# Computed maximum gap near the Fermi level, outward shift of the neighbours and defect formation energy in point defects in crystals that contain zirconium

For 11 point defects in crystals that contain zirconium I calculated the maximum gap near the Fermi level, outward shift of the neighbours and defect formation energy with r2SCAN+D3(BJ), using the unnamed code. The results are in the table.

| crystal | crystal structure | defect | max. gap near the Fermi level (eV) | mean outward shift of neighbours (Å) | defect formation energy (eV) |
|---|---|---|---|---|---|
| ZrSeS | P3m1 | S-on-Se antisite (site 2 of 3), cell of 36 atoms | 0.56 | −0.03 | −0.4 |
| ZrTiSe2S2 | P3m1 | S-on-Se antisite (next to 3 Ti), cell of 24 atoms | 0.33 | −0.03 | −0.3 |
| ZrHf2Se6 | C2/m | Zr-on-Hf antisite, cell of 27 atoms | 0.70 | 0.02 | −0.1 |
| ZrHf3S8 | C2/m | Zr-on-Hf antisite (site 1 of 2), cell of 24 atoms | 1.20 | 0.02 | 0.0 |
| ZrHf2N4 | Cmcm | Hf-on-Zr antisite, cell of 42 atoms | 0.23 | −0.01 | 0.0 |
| Zr3Se4S2 | P-3m1 | Se-on-S antisite, cell of 36 atoms | 0.60 | 0.03 | 0.5 |
| Zr2SeS3 | P3m1 | Se-on-S antisite (site 3 of 3), cell of 54 atoms | 0.83 | 0.03 | 0.5 |
| Zr2Hf3Se7S3 | P3m1 | Se vacancy (site 2 of 7), cell of 44 atoms | 0.35 | 0.30 | 3.6 |
| Zr2TiSe4S2 | P3m1 | Se vacancy (site 1 of 4), cell of 35 atoms | 0.31 | 0.02 | 3.7 |
| ZrI2Cl2 | P2/c | Cl vacancy, cell of 29 atoms | 1.73 | 0.24 | 4.0 |
| ZrSiC2 | R3m | Si vacancy, cell of 63 atoms | 0.87 | 0.45 | 7.1 |

Crystals with a higher defect formation energy mostly had a larger outward shift of the neighbours as well. This did not hold for the Se vacancy in Zr2TiSe4S2 compared with the Se-on-S antisite in Zr3Se4S2. With a higher defect formation energy of 3.7 eV against 0.5 eV, the Se vacancy in Zr2TiSe4S2 still had a smaller outward shift of the neighbours, 0.02 Å against 0.03 Å. The defects were neutral, and their energies were for atoms exchanged with the pure elements.